For 13 films that contain gallium, minimum direct gap and surface energy were calculated with PBEsol, using VASP. The results are tabulated below.

| crystal | crystal structure | film | minimum direct gap (eV) | surface energy (J/m²) |
|---|---|---|---|---|
| GaInTeS2(010) | Imm2 | 7.5 Å | 2.0 | 0.33 |
| AlGaSbAs(11-20) | R3m | 8.4 Å | 1.0 | 0.57 |
| Ga2CS(11-20) | R3m | 7.0 Å | 1.2 | 1.10 |
| YAl2GaN4(010) | C2/m | 6.1 Å | 1.0 | 1.94 |
| AlGa3InP5(11-20) | R3m | 7.8 Å | 1.6 | 0.80 |
| GaN(10-10) | wurtzite | 8.3 Å | 1.6 | 1.75 |
| GaBN2(11-20) | P3m1 | 5.7 Å | 1.9 | 0.38 |
| Ga2In2BiP3(010) | Cm | 10.2 Å | 0.8 | 0.47 |
| GaAs(110) | zinc blende | 16.0 Å | 0.8 | 0.69 |
| TaGaO4(110) | I4_1/amd | 9.1 Å | 3.4 | 1.00 |
| GaAgBrN(11-20) | R3m | 8.3 Å | 0.8 | 0.40 |
| GaAlAs2(11-20) | R3m | 16.1 Å | 1.1 | 0.77 |
| Ga3As2P(010) | Imm2 | 11.8 Å | 1.3 | 0.70 |

No clear link between minimum direct gap and surface energy appears in these data.